We run VASP with PBEsol on 6 crystals that contain phosphorus and report their calculated electronic permittivity and band gap in the table.

| crystal | structure | electronic relative permittivity | band gap (eV) |
|---|---|---|---|
| Al4As3P | P-4m2 | 9.23 | 1.217 |
| Ba3BPO3 | P6_3/mmc | 5.26 | 1.284 |
| GaPO4 | P3_121 | 2.73 | 4.580 |
| Al4InP5 | R3m | 8.75 | 1.000 |
| Ag6AsPS6 | R3 | 9.24 | 0.946 |
| AlGa2InP4 | Amm2 | 10.21 | 1.052 |

- GaPO4 shows the largest band gap in the table (4.580 eV), while Ag6AsPS6 shows the smallest (0.946 eV).
- Where the band gap is larger, the electronic permittivity is usually lower.
- Al4As3P and Al4InP5 run against this tendency: Al4As3P has the larger band gap of the two (1.217 eV against 1.000 eV), yet its electronic permittivity, 9.23, is higher than that of Al4InP5, 8.75.
- The mean band gap reaches 1.090 eV among the 3 crystals that contain aluminium and 2.270 eV among the rest.

These results leave open whether all of the crystals can be made. Several exist only on paper.